The outward shift of the neighbours and maximum shift of a host atom of 8 zinc vacancies were calculated with SevenNet-0, using SevenNet 0.13.0, and are collected in the table.

| crystal | crystal structure | defect | mean outward shift of neighbours (Å) | max. shift of a host atom (Å) |
|---|---|---|---|---|
| Mg7Zn | P-6m2 | Zn vacancy, cell of 47 atoms | 0.0 | 0.05 |
| ZnS | zinc blende | Zn vacancy, cell of 31 atoms | 0.0 | 0.06 |
| ZnAl2Se4 | I-4 | Zn vacancy, cell of 34 atoms | -0.1 | 0.09 |
| Zn2SeS | R3m | Zn vacancy (next to 4 S), cell of 31 atoms | 0.0 | 0.12 |
| Zn3HgS4 | Pm | Zn vacancy (site 3 of 3), +2% biaxial strain in the (010) plane, cell of 31 atoms | 0.0 | 0.16 |
| ZnTe | wurtzite | Zn vacancy, +1% biaxial strain in the (0001) plane, cell of 35 atoms | -0.2 | 0.19 |
| Zn2CdSe3 | P3m1 | Zn vacancy (site 2 of 2), cell of 23 atoms | -0.1 | 0.20 |
| MgZnO2 | Cm | Zn vacancy, +3% biaxial strain in the (11-20) plane, cell of 31 atoms | 0.4 | 0.53 |

Sorting the crystals by maximum shift of a host atom does not produce any clear ordering in outward shift of the neighbours.